Maximum atomic spin moments across crystals of two elements

Here are maximum atomic spin moments for 8 crystals of two elements. None of these are measured. They were calculated with HSE06 in VASP 6.6.1. The atomic positions and cells were first relaxed with r2SCAN. Mean atomic mass comes from the formula alone. No calculation is needed.

| crystal | mean atomic mass (u) | max. spin moment of an atom (μB) |
|---|---|---|
| GaFe3 (Cu3Au type) | 59.3 | 2.799 |
| TiAu (CsCl type) | 122.4 | 1.007 |
| Tl3Fe (P4_2/mnm) | 167.2 | 3.193 |
| CoS2 (Pa-3) | 41.0 | 1.217 |
| VO2 (Pbcn) | 27.6 | 1.052 |
| MnO2 (Fd-3m) | 29.0 | 3.045 |
| CuF (I4/mmm) | 41.3 | 0.001 |
| VO2 (P2_1/c) | 27.6 | 1.046 |

Is mean atomic mass related to maximum atomic spin moment in this table? Not in any clear way. The maximum atomic spin moment ranges from 0.001 μB for CuF to 3.193 μB for Tl3Fe.